Calculated surface energy, work function and band gap of films that contain indium

Calculations with PBEsol in VASP 6.6.1 were carried out for 8 films that contain indium. The resulting surface energy, work function and band gap are summarized in the table.

```
crystal         crystal structure    film  surface energy (J/m²)  work function (eV)  band gap (eV)
In4CuAg(100)                 I422  10.2 Å                    0.7                 4.0           0.00
YSc3In2N6(100)               C2/m   4.9 Å                    2.3                 4.2           0.00
In2AuSb3(010)                Imm2  14.0 Å                    0.4                 4.7           0.00
SrIn2Pt(001)                 Cmcm   3.9 Å                    1.0                 3.7           0.00
In2TeSe(11-20)               R-3m   8.5 Å                    0.3                 4.3           0.00
ZnIn2(101)                 I4/mcm  10.5 Å                    0.6                 4.0           0.00
In2Pt(111)           antifluorite  11.0 Å                    0.9                 4.1           0.00
Cr2In(110)                 I4/mmm   4.3 Å                    1.5                 4.8           0.00
```

The surface energy is highest for YSc3In2N6(100) (2.3 J/m²) and lowest for In2TeSe(11-20) (0.3 J/m²). A clear correlation between surface energy and work function is not found in the present data.